Point defects in crystals that contain carbon, calculated maximum gap near the Fermi level, change in volume per atom and distance to the site's neighbours

Listed: maximum gap near the Fermi level, change in volume per atom and distance to the site's neighbours of 10 point defects in crystals that contain carbon. All values were calculated with PBEsol in GPAW 26.7.0.

| crystal | crystal structure | defect | max. gap near the Fermi level (eV) | change in volume (%) | mean distance to neighbours (Å) |
|---|---|---|---|---|---|
| C | R-3m | 6.25% P, +0.5% biaxial strain in the (111) plane | 3.066 | 4.47 | 1.6794 |
| CuSeCN | R3m | As-doped, cell of 32 atoms | 1.559 | −0.65 | 1.8801 |
| Si6GeC5 | R3 | N-doped, cell of 48 atoms | 1.361 | −3.58 | 1.9391 |
| Si5SnC6 | Cm | 5.56% B | 1.714 | 1.01 | 2.0082 |
| TiSi4C5 | Cm | Al-doped, cell of 30 atoms | 1.207 | 1.08 | 2.0127 |
| TiSiC2 | P3m1 | Nb-doped, cell of 36 atoms | 0.623 | 0.58 | 2.0197 |
| SiC | P6_3mc | Sb-doped, cell of 32 atoms | 1.935 | 2.81 | 2.0602 |
| SnC | wurtzite | Sb-doped, cell of 36 atoms | 0.897 | 0.51 | 2.1580 |
| SiGeSn2C4 | P-4m2 | In-doped, cell of 32 atoms | 1.044 | 0.13 | 2.1915 |
| Si3GeC2 | C2 | 16.7% As | 0.378 | −0.32 | 2.3493 |

Si3GeC2 with 16.7% As has the largest distance to the site's neighbours (2.3493 Å) and C with 6.25% P the smallest distance to the site's neighbours (1.6794 Å). A larger distance to the site's neighbours tends to go with a smaller maximum gap near the Fermi level, though not in every case. An exception is Sb-doped SiC: its distance to the site's neighbours is larger than that of N-doped Si6GeC5 (2.0602 Å against 1.9391 Å), yet its maximum gap near the Fermi level is larger (1.935 eV against 1.361 eV). The 3 crystals that contain germanium have a mean distance to the site's neighbours of 2.1600 Å, the others one of 1.9740 Å.